# The density, formation energy and mean nearest-neighbour distance of crystals that contain tungsten

My calculations with vdW-DF in SIESTA gave the density, formation energy and mean nearest-neighbour distance of the 7 crystals that contain tungsten shown in the table.

| crystal | structure | density (g/cm³) | formation energy (eV/atom) | mean nearest-neighbour distance (Å) |
|---|---|---|---|---|
| TiWO5 | Cc | 6.17 | −2.706 | 1.83 |
| Ba3WO6 | Fm-3m | 6.24 | −2.912 | 2.27 |
| WSi2C3 | P3m1 | 6.52 | 0.063 | 1.94 |
| Hf2NbWO8 | Pm | 8.34 | −2.969 | 2.05 |
| NbW | Cmme | 13.15 | −0.040 | 2.78 |
| TiTaW2 | Pmmm | 14.52 | −0.023 | 2.79 |
| TaRuW2 | F-43m | 16.35 | −0.053 | 2.78 |

There is a rough trend in the table. The crystals with a larger mean nearest-neighbour distance usually also have a higher density. For Ba3WO6 and WSi2C3, the relation is reversed. The mean nearest-neighbour distance of Ba3WO6 is larger (2.27 Å against 1.94 Å), but its density is lower (6.24 g/cm³ against 6.52 g/cm³).